## Calculated gap between filled and empty levels and maximum atomic spin moment of point defects in crystals that contain nitrogen

The following table gives calculated values for 11 point defects in crystals that contain nitrogen. The gap between filled and empty levels and maximum atomic spin moment were computed with PBEsol, and all runs were performed with VASP 6.6.1. Before the present calculations, r2SCAN had been used to relax the crystal structures.

| crystal | crystal structure | defect | gap between filled and empty levels (eV) | max. spin moment of an atom (μB) |
|---|---|---|---|---|
| Sr6GaN5 | P6_3/mcm | C-doped, cell of 24 atoms | 0.256 | 0.30 |
| AlGaB4N6 | Cm | Pb-doped, cell of 72 atoms | 0.177 | 0.21 |
| KNO3 | R3m | Ba-doped, cell of 35 atoms | 0.000 | 0.10 |
| CsCSN | Pnma | Ga-doped, cell of 32 atoms | 0.365 | 0.54 |
| HfSiN2O | P2_1 | Bi-doped, cell of 30 atoms | 0.181 | 0.24 |
| Ta2NbN3 | R32 | Ta vacancy, cell of 23 atoms | 0.000 | 0.11 |
| Si5Ge7N16 | P1 | N interstitial, cell of 29 atoms | 0.564 | 0.30 |
| ZrSi4GeN8 | I-4 | N vacancy (next to 2 Si), cell of 27 atoms | 0.099 | 0.16 |
| Al2Ga3InN6 | Cm | Ga vacancy (site 3 of 3), cell of 35 atoms | 0.000 | 0.43 |
| NaNO3 | R-3c | N interstitial, cell of 31 atoms | 0.790 | 0.28 |
| Ge3N4 | P31c | Ge vacancy (site 2 of 2), cell of 27 atoms | 0.000 | 0.61 |

The data do not show any evident connection between the gap between filled and empty levels and the maximum atomic spin moment.